## Table of net spin moment per atom, volume per atom and formation energy for crystals of space group I-43m

For 9 crystals of space group I-43m, the table lists net spin moment per atom, volume per atom and formation energy as calculated at the PBE+U level in VASP.

```
crystal      net moment per atom (μB)  volume per atom (Å³)  formation energy (eV/atom)
Gd3Al2Sb3P6                      1.62                  26.5                       −0.03
Na10EuSn12                       0.30                  31.6                       −0.28
Sr4TiCr6O16                      0.59                  18.9                       −2.41
Fe3Bi4O6F6                       0.21                  16.2                       −2.09
Ni3Bi4O6F6                       0.10                  15.1                       −2.00
K10EuSn12                        0.30                  39.3                       −0.35
Gd3Pt4Ge4                        1.99                  21.1                       −0.78
Co4B6O13                         0.00                   9.3                       −2.36
Zn3Cr4O6F6                       0.63                  14.6                       −2.05
```

I find the largest value of formation energy for Gd3Al2Sb3P6, −0.03 eV/atom, and the smallest for Sr4TiCr6O16, −2.41 eV/atom. On the whole, the volume per atom rises with the formation energy, though not for every pair. Zn3Cr4O6F6 and Sr4TiCr6O16 go against this: Zn3Cr4O6F6 has the higher formation energy of the two (−2.05 eV/atom against −2.41 eV/atom), yet its volume per atom is smaller (14.6 Å³ against 18.9 Å³). Gd3Al2Sb3P6 and K10EuSn12 likewise go against the tendency. Although Gd3Al2Sb3P6 has the higher formation energy of the two, at −0.03 eV/atom versus −0.35 eV/atom for K10EuSn12, its volume per atom of 26.5 Å³ is smaller than that of K10EuSn12, which is 39.3 Å³. Averaged over the 5 crystals that contain oxygen, the formation energy is −2.18 eV/atom. For the rest it is −0.36 eV/atom.